# Films with (110) faces and their calculated minimum direct gap, ionisation energy and electron affinity

The table gives the minimum direct gap, ionisation energy and electron affinity calculated for 6 films with (110) faces. The calculations were performed with SIESTA at the vdW-DF2 level. The atomic positions and cell parameters had been optimized with PBEsol before these calculations were performed.

```
crystal        crystal structure             film  minimum direct gap (eV)  ionisation energy (eV)  electron affinity (eV)
PbTe(110)              rock salt            9.2 Å                     0.97                     4.8                    3.98
Sn(110)                     Ia-3  5.6 Å, H-capped                     0.95                     5.0                    4.10
InP(110)             zinc blende           16.6 Å                     1.04                     5.4                    4.32
GaInP2(110)                I-42d            4.0 Å                     2.08                     5.6                    3.78
GaAgSe2(110)               I-42d            8.4 Å                     1.45                     5.9                    4.48
In2Ge2O7(110)               C2/m            5.2 Å                     1.52                     7.6                    6.15
```

On the whole, crystals with a higher ionisation energy are found to have a larger minimum direct gap. Contrary to this tendency, Sn(110) has a higher ionisation energy than PbTe(110) (5.0 eV against 4.8 eV), while its minimum direct gap is smaller (0.95 eV against 0.97 eV). The smallest minimum direct gap is obtained for Sn(110), with 0.95 eV, and the largest for GaInP2(110), with 2.08 eV. When the crystals are grouped, the 3 that contain indium show a mean minimum direct gap of 1.55 eV, while the remainder show 1.12 eV.